Calculations with PBE, carried out in CP2K 2026.2, yielded the mean nearest-neighbour distance, formation energy and density of the 17 crystals that contain titanium shown in the table. The column of mean atomic mass is taken from the formulae and does not depend on the calculations.

| crystal | mean nearest-neighbour distance (Å) | formation energy (eV/atom) | mean atomic mass (u) | density (g/cm³) |
|---|---|---|---|---|
| HfTiO4 (I-4m2) | 1.994 | -3.3060 | 48.39 | 6.284 |
| LaLuTi2O6 (P4/mmm) | 2.103 | -2.9728 | 50.56 | 7.002 |
| SrTi2SnO6 (P4/mmm) | 2.137 | -2.6552 | 39.81 | 5.352 |
| Ba2TiSnO6 (Pmm2) | 2.160 | -2.5810 | 53.72 | 6.235 |
| Ti3SnO8 (R-3) | 1.997 | -2.4223 | 32.53 | 5.261 |
| HfTi2Pb3O9 (P4/mmm) | 2.151 | -2.3803 | 69.32 | 8.795 |
| TiGeO4 (F-43m) | 1.764 | -2.2847 | 30.75 | 2.198 |
| Ca2TiPbO6 (P4/mmm) | 2.140 | -2.1957 | 43.12 | 5.224 |
| TiNbRu2O8 (P2/m) | 1.990 | -1.8586 | 39.24 | 5.851 |
| HfTiN2 (P-3m1) | 2.220 | -1.5040 | 63.59 | 9.514 |
| HfTiTa2N4 (P2/m) | 2.188 | -1.4547 | 80.54 | 12.615 |
| Zr2TiWSi4 (Pm) | 2.540 | -0.6343 | 65.81 | 6.790 |
| TiMo3N4 (Pm-3m) | 2.164 | -0.5177 | 48.97 | 8.024 |
| TiNi2PtSi4 (Pm) | 2.362 | -0.3949 | 59.08 | 6.981 |
| ZrTi2VGe4 (Pmmm) | 2.634 | -0.3893 | 66.05 | 6.561 |
| TiNi (CsCl type) | 2.605 | -0.3599 | 53.28 | 6.498 |
| Ti3Ta2Al11 (P4mm) | 2.771 | -0.3554 | 50.14 | 5.213 |

A general tendency is observed for the density and the mean atomic mass to rise together. The tendency is not followed by TiNbRu2O8 and Ti3Ta2Al11. Although the density of TiNbRu2O8 is higher (5.851 g/cm³ against 5.213 g/cm³), its mean atomic mass is lower than that of Ti3Ta2Al11 (39.24 u against 50.14 u). The lower density of Ti3Ta2Al11 relative to TiNbRu2O8 is due to the larger volume per atom of Ti3Ta2Al11, 15.97 Å³ as opposed to 11.14 Å³, which more than offsets its heavier atoms. With 12.615 g/cm³, the density of HfTiTa2N4 is the highest in the table. That of TiGeO4, 2.198 g/cm³, is the lowest.